## Table of densities of states near the Fermi level for crystals that contain silicon

The following densities of states near the Fermi level of 7 crystals that contain silicon were calculated with Elk at the LDA level. The crystal structures were relaxed beforehand with r2SCAN. Values of mean atomic mass come from the chemical formula rather than from the calculations.

| crystal | structure | mean atomic mass (u) | DOS within 0.2 eV of the Fermi level (states/eV per atom) |
|---|---|---|---|
| NbWSi2 | R-3m | 83.2 | 0.8 |
| ZrRuSi | P-62m | 73.5 | 0.5 |
| FeNiSi4 | P4/mmm | 37.8 | 0.4 |
| Ni2PtRuSi4 | Pm | 65.7 | 0.4 |
| TiTaMoSi6 | P2 | 54.8 | 0.3 |
| SiC | WC type | 20.0 | 0.3 |
| CdSiN2 | R-3m | 42.1 | 0.2 |

Crystals with a higher mean atomic mass mostly have a higher density of states near the Fermi level as well, though not without exception. Compare TiTaMoSi6 with FeNiSi4: the mean atomic mass is 54.8 u against 37.8 u, while the density of states near the Fermi level is 0.3 states/eV per atom against 0.4 states/eV per atom, so the density of states near the Fermi level of TiTaMoSi6 is lower despite its higher mean atomic mass. The densities of states near the Fermi level span 0.2 states/eV per atom (CdSiN2) to 0.8 states/eV per atom (NbWSi2).